For 12 crystals of two elements, the density of states near the Fermi level and Fermi velocity below were calculated with r2SCAN in GPAW 26.7.0. Before these calculations, the crystal structures were relaxed with PBEsol. Only the mean atomic mass is taken from the formula. The calculations do not supply it.

```json
[
  {"crystal": "AlCu", "structure": "P3m1", "DOS within 0.2 eV of the Fermi level (states/eV per atom)": 0.3, "mean Fermi velocity (×10⁵ m/s)": 7.58, "mean atomic mass (u)": 45.26},
  {"crystal": "Cu3Bi", "structure": "Fm-3m", "DOS within 0.2 eV of the Fermi level (states/eV per atom)": 0.3, "mean Fermi velocity (×10⁵ m/s)": 7.70, "mean atomic mass (u)": 99.90},
  {"crystal": "CdTe", "structure": "I-4m2", "DOS within 0.2 eV of the Fermi level (states/eV per atom)": 0.3, "mean Fermi velocity (×10⁵ m/s)": 10.95, "mean atomic mass (u)": 120.00},
  {"crystal": "Cd2Rh", "structure": "P4/mmm", "DOS within 0.2 eV of the Fermi level (states/eV per atom)": 0.3, "mean Fermi velocity (×10⁵ m/s)": 7.97, "mean atomic mass (u)": 109.24},
  {"crystal": "CdTe", "structure": "rock salt", "DOS within 0.2 eV of the Fermi level (states/eV per atom)": 0.3, "mean Fermi velocity (×10⁵ m/s)": 5.22, "mean atomic mass (u)": 120.00},
  {"crystal": "InPb", "structure": "R-3m", "DOS within 0.2 eV of the Fermi level (states/eV per atom)": 0.4, "mean Fermi velocity (×10⁵ m/s)": 12.67, "mean atomic mass (u)": 161.01},
  {"crystal": "Hf2Cu", "structure": "I4/mmm", "DOS within 0.2 eV of the Fermi level (states/eV per atom)": 0.5, "mean Fermi velocity (×10⁵ m/s)": 4.14, "mean atomic mass (u)": 140.18},
  {"crystal": "ZrAs", "structure": "rock salt", "DOS within 0.2 eV of the Fermi level (states/eV per atom)": 0.5, "mean Fermi velocity (×10⁵ m/s)": 7.67, "mean atomic mass (u)": 83.07},
  {"crystal": "YTl", "structure": "CsCl type", "DOS within 0.2 eV of the Fermi level (states/eV per atom)": 0.6, "mean Fermi velocity (×10⁵ m/s)": 4.14, "mean atomic mass (u)": 146.64},
  {"crystal": "Ta2Mo", "structure": "P-3m1", "DOS within 0.2 eV of the Fermi level (states/eV per atom)": 0.9, "mean Fermi velocity (×10⁵ m/s)": 4.85, "mean atomic mass (u)": 152.62},
  {"crystal": "AlFe", "structure": "CsCl type", "DOS within 0.2 eV of the Fermi level (states/eV per atom)": 1.0, "mean Fermi velocity (×10⁵ m/s)": 3.24, "mean atomic mass (u)": 41.41},
  {"crystal": "MgNb3", "structure": "Cu3Au type", "DOS within 0.2 eV of the Fermi level (states/eV per atom)": 1.3, "mean Fermi velocity (×10⁵ m/s)": 3.45, "mean atomic mass (u)": 75.76}
]
```

The Fermi velocity ranges from 3.24 ×10⁵ m/s for AlFe to 12.67 ×10⁵ m/s for InPb. As a tendency, the density of states near the Fermi level is lower where the Fermi velocity is higher. An exception: InPb has a higher Fermi velocity than AlCu (12.67 ×10⁵ m/s against 7.58 ×10⁵ m/s), and still its density of states near the Fermi level of 0.4 states/eV per atom is higher than that of AlCu, 0.3 states/eV per atom.